## Calculated band gaps of crystals of space group P3m1 that contain sulfur

Below are the band gaps of 11 crystals of space group P3m1 that contain sulfur, as calculated using PBEsol in GPAW 26.7.0. The geometries used here are those obtained from an earlier relaxation with LDA. The mean atomic mass is not a calculated result: it follows directly from the chemical formula.

| crystal | mean atomic mass (u) | band gap (eV) |
|---|---|---|
| LiFeTeS | 55.61 | 0.00 |
| Zn3TeS2 | 64.64 | 0.31 |
| Pb3TeSeS | 143.37 | 0.32 |
| Mg2SeS | 39.91 | 2.72 |
| Zn2SeS | 60.45 | 1.53 |
| Cd2SeS | 83.96 | 0.64 |
| Li4Fe4TeSe3S4 | 46.49 | 0.00 |
| Hg2SeS | 128.05 | 0.00 |
| LiFeSeS | 43.45 | 0.00 |
| Li4Fe4Te3SeS4 | 52.57 | 0.00 |
| ZnCdSeS | 72.21 | 1.18 |

Down one group of the periodic table, the band gap drops step by step: Zn2SeS 1.53 eV, Cd2SeS 0.64 eV, Hg2SeS 0.00 eV. The mean atomic mass and the band gap do not appear to be related in any consistent way here. The 4 crystals that contain iron have a mean band gap of 0.00 eV, against 0.96 eV for the remainder.